Results for minimum direct gap and ionisation energy of films that contain oxygen

Calculated values of the minimum direct gap and ionisation energy are reported here for 6 films that contain oxygen. All calculations were carried out in CP2K at the PBE+D4 level. Relaxation of the crystal structures was carried out earlier with PBEsol.

| crystal | crystal structure | film | minimum direct gap (eV) | ionisation energy (eV) |
|---|---|---|---|---|
| Ca4P2O(100) | I4/mmm | 11.1 Å | 0.185 | 2.9 |
| SrO(001) | rock salt | 7.7 Å | 2.541 | 3.5 |
| ZnO(10-10) | wurtzite | 11.2 Å | 0.958 | 5.8 |
| SiO2(0001) | P3_221 | 7.3 Å | 3.908 | 8.6 |
| Si2N2O(010) | Cmc2_1 | 5.5 Å | 2.784 | 6.4 |
| KLaC2O6(010) | Cm | 7.8 Å | 4.339 | 6.4 |

A tendency is seen for the ionisation energy to rise with the minimum direct gap: a larger minimum direct gap mostly goes with a higher ionisation energy. One exception is given by SrO(001), whose minimum direct gap (2.541 eV) is larger than that of ZnO(10-10) (0.958 eV) while its ionisation energy (3.5 eV) is lower than that of ZnO(10-10) (5.8 eV). The highest ionisation energy in the table is found for SiO2(0001) (8.6 eV), the lowest for Ca4P2O(100) (2.9 eV).